Calculations with PBE in the unnamed code were made for 10 aluminium-doped crystals, and the change in volume per atom, distance to the site's neighbours and density of states near the Fermi level obtained from them are listed below.

| crystal | crystal structure | defect | change in volume (%) | mean distance to neighbours (Å) | DOS within 0.4 eV of the Fermi level (states/eV per atom) |
|---|---|---|---|---|---|
| GeSn2C | Cm | Al-doped, cell of 36 atoms | -1.760 | 2.01 | 0.12 |
| GeC | Imm2 | Al-doped, cell of 30 atoms | -1.510 | 1.98 | 0.25 |
| Ge7Sn | Amm2 | Al-doped, cell of 32 atoms | -1.498 | 2.48 | 0.12 |
| CdGeAs2 | Amm2 | Al-doped, cell of 32 atoms | -0.602 | 2.51 | 0.29 |
| Ti3VSi2Ge2 | Pmmm | Al-doped, cell of 32 atoms | -0.377 | 2.75 | 0.70 |
| SiGe | Iba2 | Al-doped, cell of 32 atoms | 0.029 | 2.49 | 0.14 |
| ZrHfCrN3 | P3m1 | Al-doped, cell of 36 atoms | 0.069 | 2.09 | 0.30 |
| TiSiGe | F222 | Al-doped, cell of 36 atoms | 0.086 | 2.74 | 0.40 |
| TiMoSi | Ima2 | Al-doped, cell of 24 atoms | 0.873 | 2.59 | 0.79 |
| CoNiPt2Si4 | Pm | Al-doped, cell of 32 atoms | 1.618 | 2.62 | 0.32 |

The density of states near the Fermi level and the distance to the site's neighbours went largely together: a higher density of states near the Fermi level usually came with a larger distance to the site's neighbours. This did not hold for Al-doped GeC and Al-doped Ge7Sn. The density of states near the Fermi level of Al-doped GeC was higher (0.25 states/eV per atom against 0.12 states/eV per atom), while its distance to the site's neighbours was smaller (1.98 Å against 2.48 Å).